### Calculated minimum direct gap and lattice parameter a of crystals with the cubic perovskite structure that contain oxygen

I computed the minimum direct gap and lattice parameter a of 14 crystals with the cubic perovskite structure that contain oxygen at the r2SCAN level with VASP 6.6.1, and the table below summarizes the values.

```
crystal  minimum direct gap (eV)   a (Å)
BaCeO3                      2.64  4.4414
BaZrO3                      3.92  4.2138
LaInO3                      2.67  4.1399
ZrGeO3                      2.10  4.1084
ScBiO3                      1.40  4.0474
MgHfO3                      1.93  4.0366
GeSnO3                      2.74  4.0103
NaTaO3                      3.54  3.9487
NaNbO3                      2.88  3.9463
LiTaO3                      3.63  3.9350
LiNbO3                      2.95  3.9314
TiSnO3                      1.32  3.9151
PbGeO3                      1.94  3.8340
SiPbO3                      3.73  3.6967
```

- In this set, the lattice parameter a is largest for BaCeO3 and smallest for SiPbO3.
- The lattice parameter a and the minimum direct gap do not appear to be related in any clear way here.
- LiTaO3 and TiSnO3 have nearly the same lattice parameter a (3.9350 Å and 3.9151 Å), but clearly different minimum direct gaps (3.63 eV and 1.32 eV).